Listed below are 9 crystals of the Cu3Au type that contain palladium with their elastic constant C44 and Poisson's ratio, all calculated with PBE using CP2K 2026.2.

| crystal | C44 (GPa) | Poisson's ratio |
|---|---|---|
| Au3Pd | 37.37 | 0.42 |
| HgPd3 | 53.77 | 0.39 |
| Pd3Ge | 66.48 | 0.35 |
| Cu3Pd | 70.58 | 0.35 |
| LuPd3 | 77.27 | 0.31 |
| ScPd3 | 84.09 | 0.31 |
| TiPd3 | 110.50 | 0.29 |
| Pd3Ir | 112.39 | 0.32 |
| Pd3Ru | 115.75 | 0.31 |

The values of Poisson's ratio span from 0.42 for Au3Pd down to 0.29 for TiPd3. Most crystals with a higher elastic constant C44 show a lower Poisson's ratio. An exception appears when Pd3Ir is compared with LuPd3. With an elastic constant C44 of 112.39 GPa against 77.27 GPa, Pd3Ir has the higher elastic constant C44, while its Poisson's ratio (0.32) is higher than that of LuPd3 (0.31).